The table lists the calculated Drude plasma energy and volume per atom of 7 crystals that contain niobium. All values were obtained with r2SCAN in the unnamed code.

| crystal | structure | Drude plasma energy (eV) | volume per atom (Å³) |
|---|---|---|---|
| NbWMo2 | Cmmm | 7.23 | 16.213 |
| TaNb3 | P4/mmm | 8.50 | 18.026 |
| Nb2AlN | R-3m | 3.62 | 14.138 |
| TiNbC2 | R-3m | 5.93 | 10.707 |
| TiTaNb2 | Heusler | 7.67 | 17.750 |
| TaNb2CN2 | P3m1 | 3.83 | 11.035 |
| TiNbC | R3m | 4.46 | 13.672 |

Of all entries, TaNb3 has the largest volume per atom (18.026 Å³) and TiNbC2 the smallest volume per atom (10.707 Å³). Across the table, the volume per atom mostly increases with the Drude plasma energy. Compared with Nb2AlN, TiNbC2 has a higher Drude plasma energy (5.93 eV against 3.62 eV) but a volume per atom that is smaller (10.707 Å³ against 14.138 Å³). This pair runs against the tendency. A mean volume per atom of 11.805 Å³ is found for the 3 crystals that contain carbon, compared with 16.532 Å³ for the rest.